Using Quantum ESPRESSO and WC, I worked out the band gaps of 9 crystals that contain scandium. The results are gathered in the table. The atomic positions and cells had been relaxed with PBEsol before I ran these calculations. The mean atomic mass is not a result of the calculations. I read it off the formula.

| crystal | mean atomic mass (u) | band gap (eV) |
|---|---|---|
| LuYSc2O6 (P4/mmm) | 45.0 | 2.478 |
| ScAu2 (I4/mmm) | 146.3 | 0.000 |
| Sc2InBiN4 (P4/mmm) | 58.7 | 0.000 |
| Y2Sc2Al3N7 (Cm) | 31.9 | 0.907 |
| Sc4GaN5 (R-3m) | 32.0 | 0.291 |
| ScAlGa2O6 (R3) | 30.7 | 3.660 |
| LiScNbBiO6 (Pm) | 45.0 | 2.884 |
| ScBiO3 (P3m1) | 60.4 | 1.339 |
| YScAl2As4 (R-3m) | 60.9 | 0.000 |

Splitting the table in two, I get a mean band gap of 2.590 eV for the 4 crystals that contain oxygen and of 0.240 eV for the rest. I see a general tendency for the mean atomic mass to be lower when the band gap is larger. It is a tendency, not a law. The tendency does not hold for LiScNbBiO6 compared with Y2Sc2Al3N7. Although the band gap of LiScNbBiO6 is larger (2.884 eV against 0.907 eV), its mean atomic mass, 45.0 u, is higher than the 31.9 u of Y2Sc2Al3N7. Likewise, ScBiO3 has a larger band gap than Sc4GaN5 (1.339 eV and 0.291 eV), while the mean atomic mass of ScBiO3, 60.4 u, is higher than the 32.0 u of Sc4GaN5. Band gaps calculated with WC are usually smaller than measured ones.